We take 8 films that contain sulfur and compare their surface energy, band gap and ionisation energy, calculated with PBEsol using SIESTA 5.4.2.

```
crystal	crystal structure	film	surface energy (J/m²)	band gap (eV)	ionisation energy (eV)
CsSO2F(010)	Pnma	12.6 Å	0.2	3.88	6.40
HgS(110)	zinc blende	22.9 Å	0.3	0.27	5.39
BaZrS3(11-20)	P3m1	8.9 Å	0.3	1.63	4.07
GaAgSeS(010)	Cc	12.3 Å	0.4	1.47	5.75
MgCd2S3(11-20)	P3m1	6.1 Å	0.6	2.38	6.00
CuAsS(100)	Pnma	11.3 Å	0.6	0.24	4.35
Cd2SeS(11-20)	P3m1	4.2 Å	0.4	2.55	5.95
Mg5Te2S3(100)	I-4m2	6.4 Å	0.6	2.00	5.13
```

The largest band gap belongs to CsSO2F(010), at 3.88 eV, and the smallest band gap to CuAsS(100), at 0.24 eV. As the ionisation energy goes up, the band gap mostly goes up with it. HgS(110) breaks this: its ionisation energy is higher than that of BaZrS3(11-20), 5.39 eV against 4.07 eV, yet its band gap is smaller, 0.27 eV against 1.63 eV.